Computed volume per atom and density of crystals that contain zinc

This log entry collects the volume per atom and density of 15 crystals that contain zinc, calculated at the r2SCAN level in VASP 6.6.1. The mean atomic mass is not a calculated result but follows directly from the formula.

<table>
<tr><th>crystal</th><th>structure</th><th>volume per atom (Å³)</th><th>density (g/cm³)</th><th>mean atomic mass (u)</th></tr>
<tr><td>NaZnCO3F</td><td>P-6m2</td><td>11.184</td><td>3.5</td><td>23.91</td></tr>
<tr><td>Mg6ZnCdO8</td><td>P2/m</td><td>9.826</td><td>4.8</td><td>28.23</td></tr>
<tr><td>Mg2ZnCdO4</td><td>P4mm</td><td>10.592</td><td>5.7</td><td>36.30</td></tr>
<tr><td>MgZn5Cd2O8</td><td>Pm</td><td>12.881</td><td>5.7</td><td>44.00</td></tr>
<tr><td>MgZn2CdS4</td><td>Cm</td><td>21.702</td><td>3.8</td><td>49.46</td></tr>
<tr><td>K4ZnAs2</td><td>C222_1</td><td>33.456</td><td>2.6</td><td>53.09</td></tr>
<tr><td>Zn2SeO</td><td>P3m1</td><td>16.938</td><td>5.5</td><td>56.43</td></tr>
<tr><td>Zn5TeS4</td><td>I-4m2</td><td>21.181</td><td>4.6</td><td>58.27</td></tr>
<tr><td>Zn2SeS</td><td>Pm</td><td>21.105</td><td>4.8</td><td>60.45</td></tr>
<tr><td>Mg3Zn2Pb3S8</td><td>C2/m</td><td>20.947</td><td>5.4</td><td>67.61</td></tr>
<tr><td>Zn9Cd</td><td>Amm2</td><td>14.962</td><td>7.8</td><td>70.08</td></tr>
<tr><td>Zn2PI</td><td>P3m1</td><td>26.157</td><td>4.6</td><td>72.16</td></tr>
<tr><td>ZnHg2Se3</td><td>I-4m2</td><td>27.183</td><td>7.2</td><td>117.25</td></tr>
<tr><td>RbZnBi</td><td>P4/nmm</td><td>33.153</td><td>6.0</td><td>119.94</td></tr>
<tr><td>Zn2Hg3Te4Se</td><td>Cm</td><td>31.285</td><td>7.0</td><td>132.19</td></tr>
</table>

Crystals with a larger volume per atom tend to have a higher mean atomic mass as well, though not in every case. Not every pair follows the tendency. The volume per atom of MgZn2CdS4 is larger than that of Zn9Cd (21.702 Å³ versus 14.962 Å³), while its mean atomic mass of 49.46 u is lower than the 70.08 u of Zn9Cd.

A further pair goes against the trend as well. Compared with Mg3Zn2Pb3S8, K4ZnAs2 has the larger volume per atom, 33.456 Å³ against 20.947 Å³, but its mean atomic mass, at 53.09 u, is lower than the 67.61 u of Mg3Zn2Pb3S8. The 5 crystals that contain oxygen have a mean volume per atom of 12.284 Å³, against 25.113 Å³ for the rest.